Calculated minimum direct gaps for crystals of space group R3

Below you'll find minimum direct gaps for 9 crystals of space group R3. These are calculated values. I used SIESTA with vdW-DF-C09. The structures were relaxed with PBEsol before these calculations. The mean atomic mass is not a result of the runs. It comes from the formula.

| crystal | minimum direct gap (eV) | mean atomic mass (u) |
|---|---|---|
| NaLiNb2O6 | 3.1 | 31.17 |
| Zr3Si3N8 | 2.4 | 33.57 |
| Mg2GeSnO6 | 3.3 | 33.59 |
| Ti2FeRuO6 | 0.6 | 34.86 |
| MgZnSn2O6 | 2.1 | 42.31 |
| ZnGeSn2O6 | 2.2 | 47.14 |
| ZnCdSn2O6 | 1.3 | 51.12 |
| AlCoBi2O6 | 0.7 | 59.99 |
| Ru4Si3Ge | 0.3 | 70.15 |

Minimum direct gap and mean atomic mass tend to go opposite ways. Where the minimum direct gap is larger, the mean atomic mass is usually lower. Ti2FeRuO6 and ZnGeSn2O6 are a counterexample. With 2.2 eV against 0.6 eV, ZnGeSn2O6 has the larger minimum direct gap. But its mean atomic mass is higher: 47.14 u, against 34.86 u for Ti2FeRuO6. Mg2GeSnO6 has the largest minimum direct gap, at 3.3 eV. Ru4Si3Ge has the smallest, at 0.3 eV.